## Table of minimum direct gaps for crystals that contain barium

This entry covers 12 crystals that contain barium. Their minimum direct gaps were calculated with HSE06@PBE, using GPAW. The geometries used here come from an earlier relaxation with r2SCAN. Unlike the other columns, the mean atomic mass follows directly from the formula.

| crystal | mean atomic mass (u) | minimum direct gap (eV) |
|---|---|---|
| Ba2ZnN2 (I4/mmm) | 73.6 | 1.40 |
| BaHfAl2O6 (P4/mmm) | 46.6 | 4.35 |
| Ba2ZnB2O6 (R-3m) | 41.6 | 5.55 |
| BaMgC2O6 (R-3m) | 28.2 | 6.22 |
| BaSO4 (Cmcm) | 38.9 | 7.61 |
| Ba4NbInO8 (C2/m) | 63.2 | 4.79 |
| Ba4CaSn5O15 (P4/mmm) | 56.9 | 3.22 |
| Ba2TaAlO6 (P4/mmm) | 57.9 | 3.17 |
| Ba2MgB2O6 (R-3m) | 37.9 | 6.66 |
| BaCaMg4P4 (P2/m) | 39.9 | 2.01 |
| Ba4Se3S5 (P1) | 78.9 | 2.17 |
| BaNaHfNbO6 (F-43m) | 52.8 | 4.33 |

The minimum direct gap ranges from 1.40 eV for Ba2ZnN2 to 7.61 eV for BaSO4. In this table, the minimum direct gap tends to be smaller where the mean atomic mass is higher. Compare Ba4NbInO8 with BaCaMg4P4. The mean atomic mass of Ba4NbInO8 is higher, at 63.2 u versus 39.9 u. Its minimum direct gap, at 4.79 eV versus 2.01 eV, is larger all the same. The mean minimum direct gap is 5.10 eV for the 9 crystals that contain oxygen. It is 1.86 eV for the remaining ones. Whether each of these crystals can be made is not shown by the calculations. Some are known only in theory.